**Densities for a set of crystals of three elements**

We report the densities of 9 crystals of three elements, calculated at the PBE level with VASP 6.6.1. Mean atomic mass is derived from composition, not from the calculations.

| crystal | density (g/cm³) | mean atomic mass (u) |
|---|---|---|
| MgBe2I6 (P1) | 3.6 | 89 |
| ScSbTe3 (P6/mmm) | 4.6 | 110 |
| Sr4AgRu (P6/mmm) | 5.0 | 93 |
| MnSiO (P4/nmm) | 4.2 | 33 |
| Ga2PN (Cm) | 4.8 | 46 |
| Be3Te2Se (P6_3mc) | 4.7 | 60 |
| Tl3ICl2 (P4mm) | 5.6 | 135 |
| BaIn2As2 (P2/m) | 5.5 | 103 |
| Li2TiO2 (Immm) | 2.9 | 19 |

Across the set, density spans 2.9 g/cm³ (Li2TiO2) to 5.6 g/cm³ (Tl3ICl2). In general, density and mean atomic mass rise together in this set. Compared with ScSbTe3, Sr4AgRu has a higher density (5.0 g/cm³ versus 4.6 g/cm³) and yet a lower mean atomic mass (93 u versus 110 u). Although its atoms are heavier, ScSbTe3 is the less dense of the two. The reason is its larger volume per atom, 39.82 Å³ against 30.68 Å³ for Sr4AgRu, since density equals mean atomic mass over volume per atom.